This entry records the volume per atom, density and formation energy of 8 crystals that contain arsenic. The values came from SevenNet-l3i5 calculations run in SevenNet. The mean atomic mass was added from the formula and did not come from the calculations.

| crystal | mean atomic mass (u) | volume per atom (Å³) | density (g/cm³) | formation energy (eV/atom) |
|---|---|---|---|---|
| RbBaFe4As4 (Cmmm) | 74.6 | 20.3 | 6.10 | -0.4486 |
| Al6AsP5 (P31m) | 32.6 | 21.2 | 2.55 | -0.6146 |
| Ag3AsSe3 (R3c) | 90.8 | 24.9 | 6.06 | -0.0990 |
| Al2Ga3AsP4 (Imm2) | 46.2 | 21.3 | 3.61 | -0.4981 |
| BaRu2As2 (I4/mmm) | 97.9 | 21.9 | 7.42 | -0.7111 |
| Ga8As3P5 (Pm) | 58.6 | 21.8 | 4.46 | -0.3816 |
| Ga3AlAs4 (P3m1) | 67.0 | 23.8 | 4.68 | -0.3765 |
| Cd3As2 (Pn-3m) | 97.4 | 27.2 | 5.95 | 0.0411 |

A higher formation energy tended to go with a larger volume per atom in this table. Against this tendency, the volume per atom of RbBaFe4As4 (20.3 Å³) was smaller than that of BaRu2As2 (21.9 Å³), even though RbBaFe4As4 had the higher formation energy (-0.4486 eV/atom against -0.7111 eV/atom). Mean volume per atom: 21.4 Å³ for the 3 crystals that contain phosphorus, 23.6 Å³ for the others.